Calculated Young's modulus, density and elastic constant C12 of crystals of space group Fm-3m

The table below gives calculated values of the Young's modulus, density and elastic constant C12 for 14 crystals of space group Fm-3m. All calculations used PBEsol as implemented in VASP.

| crystal | Young's modulus (GPa) | density (g/cm³) | C12 (GPa) |
|---|---|---|---|
| NaLi3 | 10.3 | 0.8 | 11 |
| Li3Ge | 61.5 | 2.7 | 28 |
| Rb2TeBr6 | 16.7 | 4.2 | 10 |
| Cs2ZrBr6 | 15.6 | 4.4 | 8 |
| Cs2SnI6 | 13.9 | 4.9 | 9 |
| Cs2VPbI6 | 26.1 | 5.1 | 9 |
| Cs2PtBr6 | 16.5 | 5.2 | 8 |
| LaH3 | 81.4 | 5.7 | 82 |
| Sr2LuFeO6 | 192.0 | 6.7 | 92 |
| Cr3Si | 247.3 | 6.8 | 198 |
| Nb3Al | 21.4 | 7.4 | 170 |
| AgPt7 | 222.8 | 20.2 | 229 |
| CuPt7 | 243.7 | 20.3 | 232 |
| AuPt7 | 182.5 | 21.3 | 247 |

The elastic constant C12 shows no steady trend down the group: CuPt7 232 GPa, AgPt7 229 GPa, AuPt7 247 GPa. There is a clear tendency for the Young's modulus to be higher in crystals whose elastic constant C12 is higher. Exceptions do occur. NaLi3 has a higher elastic constant C12 than Cs2PtBr6 (11 GPa against 8 GPa), yet its Young's modulus is lower (10.3 GPa against 16.5 GPa). Of the crystals in the table, 4 contain caesium. Their mean elastic constant C12 is 8 GPa, whereas that of the others is 130 GPa.